The table below lists the mean nearest-neighbour distance and Fermi velocity of 6 crystals that contain germanium, all calculated with r2SCAN in the unnamed code.

```
crystal	structure	mean nearest-neighbour distance (Å)	mean Fermi velocity (×10⁵ m/s)
TiNbSiGe	Cm	2.57	5.269
TaGe	P6_3/mmc	2.54	4.052
CaAlGe	P-6m2	2.73	6.976
IrWGe2	Heusler	2.67	5.106
V2GeC	C2/m	2.16	3.283
GeS	WC type	2.73	7.140
```

There is a rough trend that the Fermi velocity is higher where the mean nearest-neighbour distance is larger. The trend breaks for IrWGe2 and TiNbSiGe. IrWGe2 has a mean nearest-neighbour distance of 2.67 Å and TiNbSiGe one of 2.57 Å, yet the Fermi velocity is 5.106 ×10⁵ m/s for IrWGe2 and 5.269 ×10⁵ m/s for TiNbSiGe, so lower for IrWGe2.